The table lists density, formation energy and mean nearest-neighbour distance for 10 crystals of two elements, calculated with PET-OMat-S in UPET 0.3.1. The mean atomic mass is not a result of the calculations, but follows directly from the chemical formula.

```
crystal              mean atomic mass (u)  density (g/cm³)  formation energy (eV/atom)  mean nearest-neighbour distance (Å)
BaSb2 (Cmmm)                       126.95              5.8                       -0.63                                3.242
Zr2Al (P6_3/mmc)                    69.81              5.6                       -0.36                                2.875
SrSi2 (P4_132)                      47.93              3.4                       -0.34                                2.691
HfBe12 (I4/mmm)                     22.05              4.1                       -0.18                                2.179
GaCo (R-3m)                         64.33              8.4                       -0.09                                2.501
GaCu7 (Fm-3m)                       64.32              8.8                       -0.05                                2.583
Fe2Ni (C2/m)                        56.79              8.3                        0.01                                2.491
Zn2Pb (cubic Laves)                112.65              8.8                        0.09                                2.986
Pd3C (R-3c)                         82.82             10.3                        0.14                                2.069
AgPt (CsCl type)                   151.48             15.1                        0.16                                2.786
```

As a rule, though not without exceptions, the density is higher for crystals whose formation energy is higher. The comparison of SrSi2 with BaSb2 runs against the tendency: the formation energy of SrSi2 is higher (-0.34 eV/atom against -0.63 eV/atom), whereas its density is lower (3.4 g/cm³ against 5.8 g/cm³).